**Computed band gap, ionisation energy and electron affinity: films with (0001) faces**

The table lists band gap, ionisation energy and electron affinity for 6 films with (0001) faces, calculated with PBEsol in GPAW.

```
crystal         crystal structure              film  band gap (eV)  ionisation energy (eV)  electron affinity (eV)
LuF3(0001)                  P-3c1            10.3 Å          6.907                     8.8                   1.921
CaMg2Sb2(0001)              P-3m1             7.5 Å          1.456                     4.0                   2.572
SiGe(0001)               P6_3/mmc   6.4 Å, H-capped          1.396                     4.7                   3.346
Si(0001)                 P6_3/mmc   9.5 Å, H-capped          0.762                     4.6                   3.813
SiSn(0001)               P6_3/mmc  20.7 Å, H-capped          0.356                     4.5                   4.108
Ge(0001)                 P6_3/mmc  13.1 Å, H-capped          0.196                     4.3                   4.123
```

Sorted by the band gap, the crystals stand in the reverse of their order by the electron affinity, without exception. With 6.907 eV, LuF3(0001) tops the table in band gap. At the bottom is Ge(0001), with 0.196 eV.